Nickel-doped crystals and their calculated distance to the site's neighbours and maximum atomic spin moment

For 8 nickel-doped crystals we calculated the distance to the site's neighbours and maximum atomic spin moment with r2SCAN+rVV10 in the unnamed code, and the table collects the results.

| crystal | crystal structure | defect | mean distance to neighbours (Å) | max. spin moment of an atom (μB) |
|---|---|---|---|---|
| GaInO3 | P6_3/mmc | Ni-doped, cell of 40 atoms | 1.91 | 0.794 |
| Sb2S3 | Pnma | Ni-doped, cell of 40 atoms | 2.31 | 0.712 |
| SiC | P3m1 | Ni-doped, cell of 70 atoms | 1.95 | 1.030 |
| ZnAl2O4 | spinel | Ni-doped, cell of 56 atoms | 1.96 | 0.953 |
| ZnS | zinc blende | Ni-doped, cell of 32 atoms | 2.26 | 1.339 |
| Cu2ZnSnSe4 | I-4 | Ni-doped, cell of 40 atoms | 2.34 | 1.244 |
| MgSe | zinc blende | Ni-doped, cell of 54 atoms | 2.42 | 1.395 |
| LiTaO3 | R3c | Ni-doped, cell of 40 atoms | 1.90 | 0.192 |

In general, a larger maximum atomic spin moment comes with a larger distance to the site's neighbours in this table, with some exceptions. Ni-doped SiC and Ni-doped Sb2S3 go against the trend. Ni-doped SiC has the larger maximum atomic spin moment of the two (1.030 μB versus 0.712 μB), but its distance to the site's neighbours of 1.95 Å is smaller than the 2.31 Å we get for Ni-doped Sb2S3.